For 8 point defects in crystals that contain germanium, we calculated the change in volume per atom and distance to the site's neighbours with r2SCAN, using the unnamed code. The results are collected in the following table.

```
crystal,crystal structure,defect,change in volume (%),mean distance to neighbours (Å)
GeNi2O4,spinel,"B-doped, cell of 28 atoms",-5.003,1.537
GeSn,wurtzite,25% P,-0.887,2.605
Sc5Ge3,P6_3/mcm,"Zr-doped, cell of 32 atoms",0.047,2.883
Ge2Sn3,R-3m,"As-doped, cell of 30 atoms",0.665,2.689
Ge4Te3S,Cm,"Sb-doped, cell of 32 atoms",1.005,2.757
ZnGeP2,I-42d,"In-doped, cell of 40 atoms",1.591,2.525
Si5Ge7Sn2,Imm2,"In-doped, cell of 28 atoms",1.939,2.609
Ge3N4,P31c,"Nb-doped, cell of 28 atoms",2.915,1.976
```

Knowing the change in volume per atom of a crystal here does not tell you much about its distance to the site's neighbours. The change in volume per atom is largest for Nb-doped Ge3N4 (2.915 %) and smallest for B-doped GeNi2O4 (-5.003 %).